Density, mean nearest-neighbour distance and formation energy of crystals that contain bismuth: calculated values

Below, 10 crystals that contain bismuth are listed together with their density, mean nearest-neighbour distance and formation energy, which were obtained from PBEsol calculations in Quantum ESPRESSO. Unlike the other columns, the mean atomic mass follows directly from the formula. No conclusion can be drawn from such calculations as to whether each of these crystals can be made, and some have been described only on paper.

<table>
<tr><th>crystal</th><th>structure</th><th>mean atomic mass (u)</th><th>density (g/cm³)</th><th>mean nearest-neighbour distance (Å)</th><th>formation energy (eV/atom)</th></tr>
<tr><td>RbK3Bi8</td><td>P-4m2</td><td>156.2</td><td>7.36</td><td>3.4489</td><td>−0.31</td></tr>
<tr><td>La4Bi3Sb</td><td>Pm-3m</td><td>163.0</td><td>7.80</td><td>3.2623</td><td>−1.11</td></tr>
<tr><td>AlIn5Bi6</td><td>P-4m2</td><td>154.6</td><td>8.94</td><td>3.0837</td><td>0.01</td></tr>
<tr><td>AlGaInBiSb4</td><td>I-4</td><td>113.4</td><td>5.62</td><td>2.7396</td><td>0.06</td></tr>
<tr><td>BiP</td><td>wurtzite</td><td>120.0</td><td>6.55</td><td>2.7119</td><td>0.24</td></tr>
<tr><td>GeBiSbS4</td><td>I-4m2</td><td>75.9</td><td>5.45</td><td>2.7055</td><td>−0.23</td></tr>
<tr><td>Ca4BiSbO</td><td>I4mm</td><td>72.4</td><td>4.74</td><td>2.6845</td><td>−1.63</td></tr>
<tr><td>AlGaBiP</td><td>Pmm2</td><td>84.2</td><td>5.48</td><td>2.4913</td><td>−0.09</td></tr>
<tr><td>K2NbBiO6</td><td>Fm-3m</td><td>47.6</td><td>5.83</td><td>2.1688</td><td>−1.86</td></tr>
<tr><td>ScBiO3</td><td>R3c</td><td>60.4</td><td>7.46</td><td>2.1044</td><td>−2.43</td></tr>
</table>

Where the mean nearest-neighbour distance is larger, the mean atomic mass is mostly higher too. One exception is given by RbK3Bi8, whose mean nearest-neighbour distance (3.4489 Å) is larger than that of La4Bi3Sb (3.2623 Å) while its mean atomic mass (156.2 u) is lower than that of La4Bi3Sb (163.0 u). Although BiP and Ca4BiSbO have almost equal mean nearest-neighbour distances (2.7119 Å and 2.6845 Å), their mean atomic masses are clearly different, at 120.0 u and 72.4 u.